Calculated maximum gap near the Fermi level and change in volume per atom for point defects in crystals that contain selenium

The data set contains 17 point defects in crystals that contain selenium. For each, the maximum gap near the Fermi level and change in volume per atom were calculated with PBE+D3(BJ), using VASP.

| crystal | crystal structure | defect | max. gap near the Fermi level (eV) | change in volume (%) |
|---|---|---|---|---|
| WMoSe4 | P-6m2 | In-doped, cell of 24 atoms | 0.45 | 3.0 |
| SnSeS | P3m1 | Cl-doped, cell of 27 atoms | 0.73 | 0.8 |
| Sb2Se3 | Pnma | Br-doped, cell of 40 atoms | 0.79 | 0.8 |
| In2SeS | P-6m2 | 25% Cd | 0.44 | 0.4 |
| Ga4SeS3 | P3m1 | I-doped, −2.4% biaxial strain in the (0001) plane, cell of 32 atoms | 1.33 | 0.1 |
| MoSeS | R3m | 8.33% Sb | 0.56 | -0.1 |
| HfSe2 | CdI2 type | N-doped, −1.5% biaxial strain in the (0001) plane, cell of 27 atoms | 0.41 | -0.2 |
| WMoSe2S2 | R3m | Cl-doped, cell of 24 atoms | 0.60 | -0.2 |
| Sb2SeSI2 | Pmn2_1 | Mg-doped, cell of 24 atoms | 1.43 | -0.3 |
| Bi2Sb2Te5Se | R3m | 16.7% Pb | 0.24 | -0.4 |
| W3MoSe3S5 | Cm | As-doped, cell of 24 atoms | 0.67 | -0.9 |
| Rb3KSe2Br6Cl6 | R3m | Pt-doped, cell of 36 atoms | 1.66 | -0.9 |
| GaSe | P6_3/mmc | As-doped, cell of 32 atoms | 0.44 | -0.9 |
| HfSeS | P3m1 | 11.1% Ga, +1% biaxial strain in the (0001) plane | 0.41 | -1.0 |
| BiSbTeSe2 | R3m | Cd-doped, cell of 35 atoms | 0.59 | -1.2 |
| Mo2TeSe3 | P3m1 | P-doped, cell of 24 atoms | 0.51 | -2.3 |
| Sn3Se2S4 | P-3m1 | Al-doped, cell of 36 atoms | 0.67 | -3.4 |

In this table, the change in volume per atom and the maximum gap near the Fermi level show no clear relation.